### Formation energy, longitudinal speed of sound, elastic constant C11 and elastic constant C33 in a set of crystals that contain scandium

All values in the table are calculated results: the formation energy, longitudinal speed of sound, elastic constant C11 and elastic constant C33 of 10 crystals that contain scandium, obtained with PET-OMat-S in UPET 0.3.1.

<table>
<tr><th>crystal</th><th>structure</th><th>formation energy (eV/atom)</th><th>longitudinal speed of sound (km/s)</th><th>C11 (GPa)</th><th>C33 (GPa)</th></tr>
<tr><td>ScZrInC</td><td>P-6m2</td><td>-0.67</td><td>5.2</td><td>189</td><td>138</td></tr>
<tr><td>ScAlSb2</td><td>P3m1</td><td>-0.25</td><td>3.7</td><td>55</td><td>77</td></tr>
<tr><td>YSc2Al2N5</td><td>R3m</td><td>-1.51</td><td>8.8</td><td>378</td><td>432</td></tr>
<tr><td>Sc3In2N5</td><td>I4/mmm</td><td>-1.05</td><td>7.5</td><td>363</td><td>282</td></tr>
<tr><td>Y6ScInN8</td><td>R-3m</td><td>-1.54</td><td>7.1</td><td>311</td><td>313</td></tr>
<tr><td>Sc2GaFe3</td><td>P6_3/mmc</td><td>-0.36</td><td>5.3</td><td>185</td><td>173</td></tr>
<tr><td>ScPt5</td><td>P6/mmm</td><td>-0.50</td><td>4.2</td><td>266</td><td>355</td></tr>
<tr><td>ErSc</td><td>WC type</td><td>0.03</td><td>3.5</td><td>78</td><td>89</td></tr>
<tr><td>ScCd2</td><td>I4_1/amd</td><td>-0.19</td><td>3.5</td><td>78</td><td>62</td></tr>
<tr><td>Sc2GaN3</td><td>I4/mmm</td><td>-1.28</td><td>8.5</td><td>375</td><td>323</td></tr>
</table>

Most of the time, the crystals whose longitudinal speed of sound is higher are the ones whose formation energy is lower. One case that goes against this is Sc2GaN3 compared with Y6ScInN8. With a longitudinal speed of sound of 8.5 km/s against 7.1 km/s, Sc2GaN3 has the higher longitudinal speed of sound, but its formation energy of -1.28 eV/atom is higher than the -1.54 eV/atom of Y6ScInN8.